The Fermi velocities of crystals of the CdI2 type that contain cobalt from calculation

Here we turn to 6 crystals of the CdI2 type that contain cobalt. Their Fermi velocities, as listed in the table, come from calculations with LDA performed in GPAW. The structures used here are those obtained from a preceding relaxation with PBEsol. The mean atomic mass is not a calculated result. It follows directly from the chemical formula.

| crystal | mean Fermi velocity (×10⁵ m/s) | mean atomic mass (u) |
|---|---|---|
| Co2Pt | 4.024 | 104.32 |
| Co2Pd | 3.764 | 74.76 |
| Co2Ru | 3.284 | 72.98 |
| Co2Cu | 3.266 | 60.47 |
| Co2Ni | 3.279 | 58.85 |
| MnCo2 | 2.952 | 57.60 |

The highest Fermi velocity in the table, 4.024 ×10⁵ m/s, belongs to Co2Pt, whereas MnCo2 has the lowest, 2.952 ×10⁵ m/s. The table shows a general tendency for the Fermi velocity to rise with the mean atomic mass, even if individual crystals depart from it. The tendency is not without exceptions. Thus Co2Cu has a higher mean atomic mass than Co2Ni (60.47 u against 58.85 u), yet its Fermi velocity is lower: 3.266 ×10⁵ m/s compared with 3.279 ×10⁵ m/s. In the series Co2Ni 3.279 ×10⁵ m/s, Co2Pd 3.764 ×10⁵ m/s, Co2Pt 4.024 ×10⁵ m/s, one element is replaced at each step by the next member down its group, and the Fermi velocity rises each time.